Each row holds one of 12 crystals with the spinel structure, together with its net spin moment per atom, Debye temperature and lattice parameter a. The values come from PBEsol calculations run in the unnamed code.

| crystal | net moment per atom (μB) | elastic Debye temperature (K) | a (Å) |
|---|---|---|---|
| MnGa2O4 | 0.000 | 504.08 | 8.425 |
| Ni2CuO4 | 0.114 | 431.53 | 8.076 |
| Al2CuO4 | 0.143 | 528.31 | 8.079 |
| In2CuO4 | 0.143 | 347.55 | 8.912 |
| Ga2CuO4 | 0.143 | 422.49 | 8.327 |
| In2NiS4 | 0.180 | 282.19 | 10.369 |
| MgV2O4 | 0.541 | 521.06 | 8.345 |
| In2FeS4 | 0.571 | 319.16 | 10.500 |
| Cr2CdSe4 | 0.857 | 252.51 | 10.676 |
| MgCr2O4 | 0.857 | 621.40 | 8.328 |
| MgCr2Se4 | 0.857 | 266.76 | 10.608 |
| TiFe2O4 | 1.143 | 493.99 | 8.394 |

Sorting by Debye temperature brings out a trend: the lattice parameter a is mostly smaller where the Debye temperature is higher, even if not in every case. One exception is MnGa2O4: its Debye temperature is higher than that of Ga2CuO4 (504.08 K against 422.49 K), yet its lattice parameter a is larger, at 8.425 Å against 8.327 Å. In the series Al2CuO4 528.31 K, Ga2CuO4 422.49 K, In2CuO4 347.55 K, only one element changes, moving down its group, and the Debye temperature falls step by step.